# Crystals of space group I4/mmm: formation energy, mean nearest-neighbour distance and density

For 14 crystals of space group I4/mmm, the formation energy, mean nearest-neighbour distance and density were calculated with SevenNet-l3i5 using SevenNet 0.13.0, and the results are collected below. Keep in mind that the mean atomic mass comes straight from the formula, not from the calculations.

| crystal | formation energy (eV/atom) | mean nearest-neighbour distance (Å) | mean atomic mass (u) | density (g/cm³) |
|---|---|---|---|---|
| Al2Cl5F | -1.6040 | 2.1760 | 31 | 2.24 |
| Ca2ZrO4 | -3.0164 | 2.1106 | 34 | 3.75 |
| BaCaAs | -0.7871 | 3.0876 | 84 | 4.18 |
| Co4NiSi10 | -0.4794 | 2.3077 | 38 | 4.94 |
| Sc2GaN3 | -1.3016 | 2.1462 | 34 | 5.04 |
| Al5Ni4 | -0.4099 | 2.4867 | 41 | 5.41 |
| CuF | -0.9537 | 2.1876 | 41 | 5.75 |
| ZrNi2Si2 | -0.8302 | 2.3995 | 53 | 6.37 |
| Al3W | -0.2362 | 2.7021 | 66 | 7.27 |
| BaTa2Bi2O9 | -2.3397 | 2.1348 | 76 | 8.87 |
| NiCu2 | -0.0077 | 2.5163 | 62 | 9.00 |
| Ni3Cu | 0.0325 | 2.4939 | 60 | 9.04 |
| Ta2PbBi2O9 | -2.0553 | 2.1282 | 81 | 9.60 |
| NbPt8 | -0.3894 | 2.7805 | 184 | 19.14 |

- In general, where the density is higher, the mean atomic mass is higher too, with some exceptions.
- It does not hold for ZrNi2Si2 and BaCaAs. Here the crystal with the higher density, ZrNi2Si2 (6.37 g/cm³ against 4.18 g/cm³), is also the one whose mean atomic mass is lower (53 u against 84 u).
- The lower density of BaCaAs comes from the room its atoms take up, 33.4 Å³ per atom against 13.8 Å³ for ZrNi2Si2. This outweighs their greater mass, since density is mean atomic mass divided by volume per atom.
- The density ranges from 2.24 g/cm³ for Al2Cl5F up to 19.14 g/cm³ for NbPt8.